## Calculated ionisation energy and electron affinity for films with (11-20) faces

The table below lists the ionisation energy and electron affinity of 19 films with (11-20) faces, calculated with AM05 in SIESTA. All structures had been relaxed with PBE before these calculations were made.

| crystal | crystal structure | film | ionisation energy (eV) | electron affinity (eV) |
|---|---|---|---|---|
| Li3LaSeC(11-20) | P3m1 | 10.1 Å | 2.58 | 1.344 |
| CsMgCl3(11-20) | P6_3/mmc | 11.2 Å | 6.55 | 1.523 |
| Si2GeSn(11-20) | P3m1 | 8.2 Å, H-capped | 4.54 | 3.193 |
| CdZnS2(11-20) | P3m1 | 4.0 Å | 6.31 | 3.322 |
| Ga2BiP(11-20) | R3m | 4.2 Å | 4.75 | 3.359 |
| AlGa2InAs4(11-20) | R3m | 4.1 Å | 5.20 | 3.370 |
| Al2GaP3(11-20) | P3m1 | 3.9 Å | 5.69 | 3.545 |
| ZnCd2Te3(11-20) | P3m1 | 6.8 Å | 5.28 | 3.562 |
| Ga3SbAs2(11-20) | P3m1 | 8.4 Å | 4.70 | 3.724 |
| In5AsP4(11-20) | R3m | 8.5 Å | 5.02 | 3.738 |
| AlInAs2(11-20) | R3m | 8.4 Å | 5.08 | 3.782 |
| Si(11-20) | R-3 | 11.8 Å, H-capped | 4.43 | 3.846 |
| NbSiC2(11-20) | R3m | 6.4 Å | 3.88 | 3.860 |
| MgCdSe2(11-20) | P3m1 | 8.6 Å | 6.10 | 3.879 |
| AlAuO2(11-20) | P6_3/mmc | 4.4 Å | 5.10 | 4.157 |
| Cd4SeS3(11-20) | P3m1 | 10.6 Å | 5.92 | 4.182 |
| GaInP2(11-20) | P3m1 | 6.1 Å | 5.35 | 4.224 |
| AlH3(11-20) | R-3c | 6.7 Å | 6.25 | 4.226 |
| Al4SbAs2P(11-20) | R3m | 6.1 Å | 4.92 | 4.881 |

Plotting the electron affinity against the ionisation energy for these entries gives no recognizable trend.